# Bulk modulus and formation energy for crystals of the Cu3Au type

Calculations with LDA in SIESTA 5.4.2 gave the bulk modulus and formation energy shown here. The set covers 14 crystals of the Cu3Au type.

| crystal | bulk modulus (GPa) | formation energy (eV/atom) |
|---|---|---|
| Mg3Bi | 47.77 | -0.165 |
| Mg3Sb | 49.47 | -0.221 |
| Mg3Sn | 52.27 | -0.187 |
| MgAu3 | 144.46 | -0.419 |
| Au3Sn | 148.05 | -0.026 |
| AgAu3 | 172.03 | -0.046 |
| ZnAu3 | 178.39 | -0.138 |
| Fe3Sn | 192.67 | 0.151 |
| AgMo3 | 260.57 | 0.368 |
| FeNi3 | 269.49 | -0.068 |
| NiPt3 | 295.13 | -0.054 |
| PdPt3 | 301.02 | -0.028 |
| PtW3 | 347.48 | -0.042 |
| PdIr3 | 358.85 | 0.181 |

In most cases, where the formation energy is higher, the bulk modulus is higher. Au3Sn goes against this. Its formation energy is higher than that of FeNi3 (-0.026 eV/atom against -0.068 eV/atom). Yet its bulk modulus is lower (148.05 GPa against 269.49 GPa). One more exception concerns AgMo3 and PtW3. The formation energy is 0.368 eV/atom for AgMo3 and -0.042 eV/atom for PtW3, so it is higher for AgMo3. The bulk modulus is 260.57 GPa for AgMo3 and 347.48 GPa for PtW3. So AgMo3 has the lower bulk modulus here as well. The formation energy is highest for AgMo3 and lowest for MgAu3. The two values are 0.368 eV/atom and -0.419 eV/atom. Split the table by whether the crystals contain magnesium. The 4 that do have a mean formation energy of -0.248 eV/atom. The others have 0.030 eV/atom.